# Calculated ionisation energy and minimum direct gap for films that contain carbon

The table lists the ionisation energy and minimum direct gap of 8 films that contain carbon, as calculated with MS2 in VASP 6.6.1. The calculations were based on structures previously relaxed with PBEsol.

<table>
<tr><th>crystal</th><th>crystal structure</th><th>film</th><th>ionisation energy (eV)</th><th>minimum direct gap (eV)</th></tr>
<tr><td>Si3GeC2(010)</td><td>Cc</td><td>10.1 Å</td><td>4.96</td><td>0.80</td></tr>
<tr><td>BC2N(110)</td><td>P222_1</td><td>7.7 Å</td><td>5.26</td><td>0.90</td></tr>
<tr><td>TiSiC2(11-20)</td><td>P3m1</td><td>9.7 Å</td><td>4.31</td><td>1.16</td></tr>
<tr><td>SiC(10-10)</td><td>P6_3mc</td><td>5.3 Å, H-capped</td><td>5.40</td><td>3.55</td></tr>
<tr><td>K4TeC4S3N4(010)</td><td>–</td><td>13 Å, Te at the surface</td><td>5.73</td><td>4.06</td></tr>
<tr><td>K4SeC4S3N4(010)</td><td>–</td><td>13 Å, Se at the surface</td><td>6.06</td><td>4.48</td></tr>
<tr><td>KCSN(010)</td><td>–</td><td>13 Å, S at the surface</td><td>6.10</td><td>4.69</td></tr>
<tr><td>K4C4S3N4O(010)</td><td>–</td><td>13 Å, O at the surface</td><td>5.79</td><td>4.78</td></tr>
</table>

The ionisation energy ranges from 4.31 eV for TiSiC2(11-20) to 6.10 eV for KCSN(010). Where the minimum direct gap is larger, the ionisation energy is usually higher too. TiSiC2(11-20) does not follow this tendency. Compared with Si3GeC2(010), it has the larger minimum direct gap (1.16 eV against 0.80 eV), but the lower ionisation energy (4.31 eV against 4.96 eV). For the 4 crystals that contain potassium, the ionisation energy averages 5.92 eV. The remaining crystals average 4.98 eV.